# The maximum atomic spin moment and change in volume per atom of iron-doped crystals that contain oxygen

The table below gives the maximum atomic spin moment and change in volume per atom of 17 iron-doped crystals that contain oxygen. All values come from PBEsol calculations carried out in the unnamed plane-wave code.

\begin{tabular}{lrrrr}
\hline
crystal & crystal structure & defect & max. spin moment of an atom (μB) & change in volume (\%) \\
\hline
Ga2O3 & C2/m & Fe-doped, cell of 40 atoms & 3.88 & 0.401 \\
InGaZnO4 & R3m & Fe-doped, cell of 49 atoms & 3.77 & 0.192 \\
Mg2VO4 & spinel & Fe-doped, cell of 28 atoms & 3.72 & 0.366 \\
MgAl2O4 & Cmcm & Fe-doped, cell of 42 atoms & 3.42 & 0.256 \\
Al2NiO4 & spinel & Fe-doped, cell of 28 atoms & 3.40 & 0.554 \\
BaLa2PdO5 & P4/mbm & Fe-doped, cell of 36 atoms & 3.27 & -0.097 \\
Al2Co3GeO8 & Imm2 & Fe-doped, cell of 28 atoms & 3.18 & 0.875 \\
LiNbO3 & R3c & Fe-doped, cell of 40 atoms & 3.18 & 0.100 \\
BaSnO3 & cubic perovskite & Fe-doped, cell of 40 atoms & 3.15 & -1.656 \\
LiTaO3 & R3c & Fe-doped, cell of 40 atoms & 3.05 & 0.295 \\
LaCoO3 & R-3c & Fe-doped, cell of 40 atoms & 2.94 & 1.104 \\
SiO2 & P3\_221 & Fe-doped, cell of 27 atoms & 2.88 & 2.586 \\
Y2Si2O7 & C2/m & Fe-doped, cell of 33 atoms & 2.83 & 1.549 \\
BaSc2Se4O12 & P-1 & Fe-doped, cell of 38 atoms & 2.68 & -0.771 \\
Sr2CrO4 & I4/mmm & Fe-doped, cell of 35 atoms & 2.67 & 0.549 \\
BaCu3O4 & Cmmm & Fe-doped, cell of 32 atoms & 2.42 & 0.059 \\
Ta2O5 & Cmmm & Fe-doped, cell of 28 atoms & 1.98 & -3.072 \\
\hline
\end{tabular}

Across the table, the change in volume per atom and the maximum atomic spin moment vary without a recognizable pattern. Among these crystals, Fe-doped SiO2 has the largest change in volume per atom, 2.586 %, and Fe-doped Ta2O5 the smallest, −3.072 %.